**Computed elastic constant C12, elastic constant C44 and shear modulus of selected crystals of space group I-43d**

The table below gives the elastic constant C12, elastic constant C44 and shear modulus of 11 crystals of space group I-43d, all calculated with PET-OMat-S in UPET.

\begin{tabular}{lrrr}
\hline
crystal & C12 (GPa) & C44 (GPa) & shear modulus (GPa) \\
\hline
Sr4Pb3 & 11 & 1.52 & 5.8 \\
Sr4P3 & 18 & 13.82 & 19.1 \\
Sn3N4 & 79 & 77.91 & 43.5 \\
Hf3As4 & 81 & 45.18 & 50.4 \\
Hf3P4 & 88 & 58.18 & 61.1 \\
Si3Sb4 & 33 & 24.35 & 15.0 \\
Sr4Sn3 & 15 & 8.09 & 12.7 \\
Zr3N4 & 111 & 41.23 & 22.1 \\
Sr4As3 & 15 & 12.01 & 17.0 \\
Si3N4 & 180 & 214.77 & 162.3 \\
Hf3N4 & 136 & 48.22 & 30.2 \\
\hline
\end{tabular}

On the whole, the elastic constant C44 is higher where the elastic constant C12 is higher. Compared with Sn3N4, Zr3N4 has the higher elastic constant C12 (111 GPa against 79 GPa) and yet the lower elastic constant C44 (41.23 GPa against 77.91 GPa). For Hf3N4 136 GPa, Hf3P4 88 GPa, Hf3As4 81 GPa, where one element moves down its group, the elastic constant C12 diminishes throughout.